The maximum gap near the Fermi level, change in volume per atom and distance to the site's neighbours shown here were obtained from PBEsol calculations in VASP for 17 point defects in crystals that contain aluminium.

| crystal | crystal structure | defect | max. gap near the Fermi level (eV) | change in volume (%) | mean distance to neighbours (Å) |
|---|---|---|---|---|---|
| Al2Ga2SbAs3 | Pmm2 | Te-doped, cell of 32 atoms | 0.5 | 0.8 | 2.71 |
| GaAlSb2 | Pmc2_1 | Si-doped, cell of 32 atoms | 0.2 | 0.2 | 2.62 |
| Al2CS | R3m | Cl-doped, cell of 28 atoms | 0.7 | 0.3 | 2.52 |
| Al2GaP3 | Imm2 | Sn-doped, −2% biaxial strain in the (100) plane, cell of 30 atoms | 0.9 | 1.8 | 2.52 |
| Al3InAs4 | Cm | 16.7% Zn | 1.1 | -0.6 | 2.45 |
| Al2AsP | R3m | S-doped, +1.5% biaxial strain in the (0001) plane, cell of 28 atoms | 1.3 | -1.0 | 2.45 |
| Sc5AlN6 | P2/m | Cd-doped, cell of 24 atoms | 0.5 | 1.4 | 2.36 |
| LiAlO2 | P4_12_12 | 12.5% Cd | 3.4 | 5.2 | 2.29 |
| Al3InO6 | R3 | Ce-doped, cell of 40 atoms | 3.0 | 6.0 | 2.25 |
| Al2O3 | R-3c | Se-doped, cell of 40 atoms | 1.5 | 2.7 | 2.20 |
| Sr2TaAlO6 | C2/m | Pb-doped, cell of 40 atoms | 1.9 | 5.7 | 2.18 |
| YAlO3 | R32 | Hf-doped, cell of 40 atoms | 3.8 | -1.0 | 2.13 |
| AlGa2N3 | P3m1 | O-doped, +4.5% biaxial strain in the (0001) plane, cell of 24 atoms | 1.4 | 0.4 | 2.05 |
| Al4C3 | R-3m | B-doped, −1.5% biaxial strain in the (0001) plane, cell of 28 atoms | 0.6 | 1.2 | 2.00 |
| AlN | wurtzite | 25% Zn | 2.9 | 2.9 | 1.98 |
| Al2GaN3 | Cm | Ge-doped, cell of 36 atoms | 3.0 | 1.1 | 1.94 |
| Al5Ga3N8 | P3m1 | 8.33% Si | 2.8 | 0.0 | 1.78 |

Sorting the crystals by change in volume per atom did not bring them into any recognisable order of maximum gap near the Fermi level. The mean change in volume per atom was 3.7 % for the 5 crystals that contain oxygen and 0.7 % for the remaining ones.